# Computed values of Fermi velocity and density of states near the Fermi level: crystals that contain niobium

The table lists Fermi velocity and density of states near the Fermi level for 9 crystals that contain niobium, calculated with SCAN in GPAW. Structures: relaxed with PBE prior to the calculations reported here. Mean atomic masses are taken from the formulas, not from the calculations.

\begin{tabular}{lrrr}
\hline
crystal & mean Fermi velocity (×10⁵ m/s) & DOS within 0.2 eV of the Fermi level (states/eV per atom) & mean atomic mass (u) \\
\hline
TaNbC2 (P-6m2) & 3.419 & 0.8 & 74 \\
TaNbC2 (R-3m) & 7.725 & 0.3 & 74 \\
NbW2 (I4/mmm) & 8.375 & 0.4 & 154 \\
NbC (zinc blende) & 6.076 & 0.4 & 52 \\
NbAlC2 (R-3m) & 7.322 & 0.2 & 36 \\
Nb2SeS (P-6m2) & 4.955 & 0.7 & 74 \\
TaNbMo2 (P2/m) & 6.097 & 0.7 & 116 \\
NbSnPbC (P3m1) & 4.304 & 0.6 & 108 \\
NbCu (R-3m) & 5.625 & 0.8 & 78 \\
\hline
\end{tabular}

The Fermi velocity is highest for NbW2 (8.375 ×10⁵ m/s) and lowest for TaNbC2 (P-6m2) (3.419 ×10⁵ m/s). Crystals with a higher density of states near the Fermi level tend to have a lower Fermi velocity. An exception is NbW2: its density of states near the Fermi level is higher than that of NbAlC2 (0.4 states/eV per atom against 0.2 states/eV per atom), but its Fermi velocity is higher (8.375 ×10⁵ m/s against 7.322 ×10⁵ m/s).